**Crystals that contain oxygen: mean nearest-neighbour distance and minimum direct gap**

This table gives calculated mean nearest-neighbour distance and minimum direct gap for 12 crystals that contain oxygen. The calculations used vdW-DF2 and were run in VASP 6.6.1. No calculation was needed for the mean atomic mass. It is fixed by each formula.

| crystal | structure | mean nearest-neighbour distance (Å) | mean atomic mass (u) | minimum direct gap (eV) |
|---|---|---|---|---|
| CO2 | Pa-3 | 1.18 | 15 | 6.438 |
| CSO | R3m | 1.31 | 20 | 4.670 |
| LiAlO2 | R3m | 1.80 | 16 | 1.960 |
| Al2O3 | C2/m | 1.82 | 20 | 4.705 |
| Al2O3 | R-3c | 1.89 | 20 | 5.735 |
| TiVO3 | R3c | 1.99 | 29 | 0.532 |
| NaNbO3 | R-3 | 2.01 | 33 | 3.889 |
| MgO | rock salt | 2.14 | 20 | 4.627 |
| Sr2ScNbO6 | Fm-3m | 2.21 | 41 | 2.721 |
| Sr2LaNbO6 | Fm-3m | 2.27 | 50 | 3.081 |
| Rb2Li2Br2O | I4/mmm | 2.68 | 52 | 1.790 |
| Rb2K2Br2O | I4/mmm | 2.94 | 61 | 0.492 |

The range of minimum direct gap runs from 0.492 eV for Rb2K2Br2O up to 6.438 eV for CO2. As a rule, a higher mean atomic mass comes with a smaller minimum direct gap here, with some exceptions. NaNbO3 and LiAlO2 are an exception. NaNbO3 has a higher mean atomic mass than LiAlO2 (33 u and 16 u), but a larger minimum direct gap (3.889 eV and 1.960 eV).